Listed below are 12 crystals of space group P4mm together with their volume per atom, formation energy and minimum direct gap. These quantities were computed with PBEsol, and the calculations were run in ABINIT 10.8.3.

<table>
<tr><th>crystal</th><th>volume per atom (Å³)</th><th>formation energy (eV/atom)</th><th>minimum direct gap (eV)</th></tr>
<tr><td>Ba2HfTiO6</td><td>13.5</td><td>-3.335</td><td>2.550</td></tr>
<tr><td>Ba2ZrTiO6</td><td>13.7</td><td>-3.295</td><td>2.461</td></tr>
<tr><td>SrTiO3</td><td>11.8</td><td>-3.272</td><td>2.306</td></tr>
<tr><td>Ba2TiSnO6</td><td>13.4</td><td>-2.747</td><td>3.036</td></tr>
<tr><td>ZrTiSn2O6</td><td>13.4</td><td>-2.423</td><td>1.856</td></tr>
<tr><td>PbTiO3</td><td>12.6</td><td>-2.390</td><td>2.254</td></tr>
<tr><td>HfSnPb2O6</td><td>13.9</td><td>-2.017</td><td>2.558</td></tr>
<tr><td>TiPbSO2</td><td>16.4</td><td>-1.904</td><td>1.441</td></tr>
<tr><td>TiPbSeO2</td><td>17.4</td><td>-1.825</td><td>1.223</td></tr>
<tr><td>TiPbTeO2</td><td>19.1</td><td>-1.658</td><td>0.688</td></tr>
<tr><td>SnPbO3</td><td>13.8</td><td>-1.410</td><td>2.062</td></tr>
<tr><td>ScAl2InN4</td><td>10.3</td><td>-1.048</td><td>0.744</td></tr>
</table>

As a rule, though with some deviations, the crystals whose formation energy is higher are those whose minimum direct gap is smaller. One deviation concerns HfSnPb2O6 and SrTiO3. The formation energy is higher for HfSnPb2O6, at -2.017 eV/atom against -3.272 eV/atom, but the minimum direct gap of HfSnPb2O6, 2.558 eV, is larger than that of SrTiO3, 2.306 eV. Taken as a group, the 3 crystals that contain barium reach a mean minimum direct gap of 2.682 eV. The mean for the rest of the table is 1.681 eV.